# Calculated distance to the site's neighbours and change in volume per atom for point defects in crystals that contain antimony

For 14 point defects in crystals that contain antimony, the distance to the site's neighbours and change in volume per atom were computed at the SCAN level in VASP 6.6.1 and are listed here.

| crystal | crystal structure | defect | mean distance to neighbours (Å) | change in volume (%) |
|---|---|---|---|---|
| Al2Ga4SbAs5 | P3m1 | 25% Be | 2.351 | -2.36 |
| Zr2CuSb3 | P-4m2 | 16.7% Si | 2.689 | -1.07 |
| AlSb | wurtzite | Sn-doped, −0.75% biaxial strain in the (0001) plane, cell of 36 atoms | 2.635 | 0.33 |
| AlIn2SbAs2 | P3m1 | Hg-doped, cell of 24 atoms | 2.706 | 0.92 |
| GeSnSb2Te3Se2 | Cm | 25% Pb | 3.101 | 1.56 |
| Ag3Sb | Pmmn | 16.7% Pb | 3.331 | 13.47 |
| InSb | I-4m2 | 25% Hg, −1% biaxial strain in the (001) plane | 3.034 | -0.12 |
| LiSb | P4/mmm | Ga-doped, cell of 32 atoms | 3.130 | 0.96 |
| Ga6InSb5As2 | R3m | 16.7% Cd | 2.776 | 1.47 |
| In3SbAs2 | I-4m2 | Te-doped, cell of 30 atoms | 2.904 | 1.06 |
| TiSb2 | I4/mcm | Ga-doped, cell of 24 atoms | 2.907 | -1.09 |
| BaCa2SbN | P4/mmm | 25% O | 2.600 | -0.85 |
| Al4Sb3P | Cm | 16.7% Te | 2.733 | 0.24 |
| In4Sb3N | P-4m2 | 25% Cd | 2.361 | -1.57 |

At the top of the range for distance to the site's neighbours was Ag3Sb with 16.7% Pb with 3.331 Å. At the bottom was Al2Ga4SbAs5 with 25% Be with 2.351 Å. In most cases, the crystals with the larger distance to the site's neighbours also showed the larger change in volume per atom.

The trend did not hold for Ga-doped TiSb2 and Sn-doped AlSb: Ga-doped TiSb2 had the larger distance to the site's neighbours (2.907 Å, against 2.635 Å for Sn-doped AlSb), but its change in volume per atom, -1.09 %, was smaller than that of Sn-doped AlSb, 0.33 %. We saw the same kind of deviation for InSb with 25% Hg and Hg-doped AlIn2SbAs2. Here InSb with 25% Hg showed the larger distance to the site's neighbours (3.034 Å, compared with 2.706 Å for Hg-doped AlIn2SbAs2), but the change in volume per atom computed for InSb with 25% Hg, -0.12 %, was smaller than the 0.92 % computed for Hg-doped AlIn2SbAs2. The mean distance to the site's neighbours was 2.606 Å among the 4 crystals that contain aluminium and 2.883 Å among the rest.